Survey of formation energy and maximum zone-centre phonon frequency without LO shift across crystals that contain lutetium

The table below gives the formation energy and maximum zone-centre phonon frequency without LO shift of 15 crystals that contain lutetium, calculated with SevenNet-l3i5 in SevenNet 0.13.0. The column for mean atomic mass follows from each formula alone and is independent of the calculations.

<table>
<tr><th>crystal</th><th>structure</th><th>mean atomic mass (u)</th><th>formation energy (eV/atom)</th><th>max. phonon at Γ, no LO shift (cm⁻¹)</th></tr>
<tr><td>LuYF6</td><td>P2/m</td><td>47.2</td><td>-4.14</td><td>460.27</td></tr>
<tr><td>LuY5Ta2O14</td><td>C2/m</td><td>54.8</td><td>-3.37</td><td>902.20</td></tr>
<tr><td>LaLuAl2O6</td><td>R32</td><td>46.4</td><td>-3.29</td><td>725.26</td></tr>
<tr><td>LuScAl2O6</td><td>I-42m</td><td>37.0</td><td>-3.17</td><td>809.89</td></tr>
<tr><td>LaLuAl2O6</td><td>P2_1/c</td><td>46.4</td><td>-3.14</td><td>818.57</td></tr>
<tr><td>LaLuNb2O8</td><td>C2</td><td>52.3</td><td>-3.09</td><td>774.40</td></tr>
<tr><td>Lu2MgO4</td><td>I4/mmm</td><td>62.6</td><td>-3.07</td><td>893.71</td></tr>
<tr><td>Lu2MgTiO6</td><td>P4/mmm</td><td>51.8</td><td>-2.88</td><td>848.98</td></tr>
<tr><td>CsLuTi2O6</td><td>Amm2</td><td>50.0</td><td>-2.86</td><td>702.35</td></tr>
<tr><td>LuScAlBiO6</td><td>R3</td><td>55.2</td><td>-2.75</td><td>652.67</td></tr>
<tr><td>LuAsO3</td><td>R-3c</td><td>59.6</td><td>-2.11</td><td>522.42</td></tr>
<tr><td>LuYNi4Si4</td><td>C2/m</td><td>61.1</td><td>-0.86</td><td>408.77</td></tr>
<tr><td>LuPt4P2</td><td>P4_2/mnm</td><td>145.3</td><td>-0.76</td><td>369.62</td></tr>
<tr><td>LuFe6Si3Ge3</td><td>P-6m2</td><td>62.5</td><td>-0.43</td><td>397.06</td></tr>
<tr><td>LuYZrTa</td><td>Pmm2</td><td>134.0</td><td>0.25</td><td>140.74</td></tr>
</table>

The maximum zone-centre phonon frequency without LO shift ranges from 140.74 cm⁻¹ for LuYZrTa up to 902.20 cm⁻¹ for LuY5Ta2O14. Taken as a whole, the table suggests that a lower formation energy usually accompanies a higher maximum zone-centre phonon frequency without LO shift. Lu2MgTiO6 and LuYF6 illustrate an exception: the maximum zone-centre phonon frequency without LO shift of Lu2MgTiO6 (848.98 cm⁻¹) is higher than that of LuYF6 (460.27 cm⁻¹), but the formation energy of Lu2MgTiO6 (-2.88 eV/atom) is higher than that of LuYF6 (-4.14 eV/atom). Among the crystals that contain oxygen, 10 in all, the mean maximum zone-centre phonon frequency without LO shift comes to 765.04 cm⁻¹, whereas the other entries give a mean of 355.29 cm⁻¹.